**Calculated minimum direct gap and electron affinity for films that contain nitrogen**

For this table I ran GPAW with r2SCAN+D3(BJ) on 7 films that contain nitrogen and took their minimum direct gap and electron affinity from the output. The crystal structures I started from were relaxed with PBEsol.

| crystal | crystal structure | film | minimum direct gap (eV) | electron affinity (eV) |
|---|---|---|---|---|
| Li3N(10-10) | P6/mmm | 12.5 Å | 1.43 | 1.639 |
| Si3N4(0001) | P6_3/m | 5.8 Å | 2.84 | 3.573 |
| AlGaInN3(100) | P2_1 | 9.8 Å | 1.79 | 3.830 |
| InAlN2(110) | I-42d | 10.0 Å | 1.60 | 4.126 |
| Ga3InN4(010) | Cm | 4.9 Å | 1.24 | 4.412 |
| GaInAsN(11-20) | P3m1 | 5.4 Å | 0.89 | 4.574 |
| InN(110) | zinc blende | 7.1 Å | 0.82 | 4.653 |

There is a loose tendency for crystals with a larger electron affinity to have a smaller minimum direct gap. Compare AlGaInN3(100) with Li3N(10-10). The electron affinity of AlGaInN3(100) is 3.830 eV, that of Li3N(10-10) 1.639 eV, but the minimum direct gap of AlGaInN3(100), 1.79 eV, is larger than that of Li3N(10-10), 1.43 eV. InN(110) comes out on top in electron affinity at 4.653 eV, while Li3N(10-10) sits at the bottom with 1.639 eV.